For this exercise we took 15 sheets that contain bromine and calculated their band gap, ionisation energy, layer spacing and energy above the bulk with rev-vdW-DF2, using VASP. The results are in the table.

```
crystal        form  band gap (eV)  ionisation energy (eV)  layer spacing (Å)  energy above the bulk (J/m²)
SnPbBr4    2 layers           2.17                   6.651               6.40                           0.2
CdBr2      2 layers           2.90                   7.352               6.35                           0.2
Ni2BrCl3   2 layers           0.64                   6.349               5.89                           0.2
MnZnBr4    2 layers           1.31                   6.085               6.24                           0.2
Cu2ReBr6   2 layers           0.29                   5.732               6.10                           0.3
CrBrO      2 layers           0.44                   5.378               8.27                           0.2
NbS2Br2    2 layers           1.48                   5.701               6.53                           0.2
ZrPbBr6    2 layers           2.63                   7.063               6.29                           0.2
BiBr3      2 layers           2.78                   7.247               6.46                           0.2
NiSnBr6    2 layers           1.06                   6.530               6.19                           0.2
AuBr       3 layers           1.46                   5.492               6.36                           0.3
La2GeBr2   2 layers           0.42                   4.883               9.92                           0.2
CrBr3      3 layers           1.38                   6.317               6.10                           0.2
CrCoS2Br2  2 layers           0.00                   5.836               7.97                           0.3
GaSBr      2 layers           1.37                   6.559               7.74                           0.2
```

When we sorted the crystals by band gap, the ionisation energy mostly rose along with it: where the band gap was larger, the ionisation energy was usually higher too. The trend breaks for NbS2Br2 and Ni2BrCl3. Although the band gap of NbS2Br2 is larger (1.48 eV, compared with 0.64 eV for Ni2BrCl3), the ionisation energy of NbS2Br2 is lower (5.701 eV, compared with 6.349 eV).